# A look at elastic constant C44, longitudinal speed of sound and elastic constant C11 in crystals of space group R3

The following table brings together 7 crystals of space group R3, with elastic constant C44, longitudinal speed of sound and elastic constant C11 for each, as calculated with SevenNet-0 in the program SevenNet 0.13.0.

```
crystal    C44 (GPa)  longitudinal speed of sound (km/s)  C11 (GPa)
TaMnMoP3          90                               5.257     181.31
Sc3InO6           69                               7.358     271.52
MgZnSi2O6         54                               8.221     396.07
MgZnGe2O6         43                               6.843     316.73
NiSnBi2O6         41                               4.028     165.77
MgZnSn2O6         39                               5.962     254.84
Ti2FeNiO6         15                               5.919     214.29
```

Of all the crystals listed, MgZnSi2O6 has the highest elastic constant C11, namely 396.07 GPa, and NiSnBi2O6 the lowest, namely 165.77 GPa. As a rule, crystals with a higher longitudinal speed of sound here also have a higher elastic constant C11, though the pattern is not without exceptions. The comparison between Sc3InO6 and MgZnGe2O6 breaks the pattern. The longitudinal speed of sound is 7.358 km/s for Sc3InO6 and 6.843 km/s for MgZnGe2O6, but the elastic constant C11 of Sc3InO6, 271.52 GPa, is lower than the 316.73 GPa found for MgZnGe2O6. The series MgZnSi2O6 396.07 GPa, MgZnGe2O6 316.73 GPa, MgZnSn2O6 254.84 GPa shows how the elastic constant C11 decreases step by step as one element is swapped for its heavier group neighbours. Averaged over the 3 crystals that contain zinc, the elastic constant C11 comes to 322.55 GPa. The remaining crystals average 208.22 GPa.